Calculated values of the elastic constant C33 and formation energy are reported for 8 crystals of three elements. All calculations were performed with UPET at the PET-OMat-S+D3(BJ) level.

| crystal | structure | C33 (GPa) | formation energy (eV/atom) |
|---|---|---|---|
| NbInC2 | P6_3mc | 212.1 | 0.60 |
| Rb5PH2 | P4/mmm | 6.0 | -0.13 |
| BiSb3Se6 | R3m | 51.3 | -0.31 |
| Zn2TeSe | R3m | 97.6 | -0.50 |
| InAgCl4 | R-3m | 43.4 | -0.95 |
| Y2GaN3 | R3 | 144.4 | -1.23 |
| Hf2Se3S | P3m1 | 49.0 | -1.43 |
| YSc5N6 | P4/mmm | 398.6 | -2.06 |

The upper end of the elastic constant C33 range is occupied by YSc5N6 (398.6 GPa) and the lower end by Rb5PH2 (6.0 GPa). A clear connection between formation energy and elastic constant C33 cannot be established from these data.